### Crystals of the NiAs type that contain arsenic: lattice parameter c, volume per atom and Fermi velocity

The table lists the lattice parameter c, volume per atom and Fermi velocity of 7 crystals of the NiAs type that contain arsenic, calculated with LDA in CP2K.

```
crystal,c (Å),volume per atom (Å³),mean Fermi velocity (×10⁵ m/s)
GaAs,6.291,18.5,8.555
AlAs,5.881,17.6,7.032
MoAs,6.673,15.5,5.394
MnAs,5.310,14.6,3.502
VAs,6.474,14.3,2.221
FeAs,4.795,13.2,3.218
CoAs,4.912,13.0,4.787
```

Of these, GaAs has the largest volume per atom (18.5 Å³) and CoAs the smallest volume per atom (13.0 Å³). Crystals with a larger volume per atom mostly have a higher Fermi velocity. An exception: VAs has a larger volume per atom than CoAs (14.3 Å³ against 13.0 Å³), and still its Fermi velocity of 2.221 ×10⁵ m/s is lower than that of CoAs, 4.787 ×10⁵ m/s.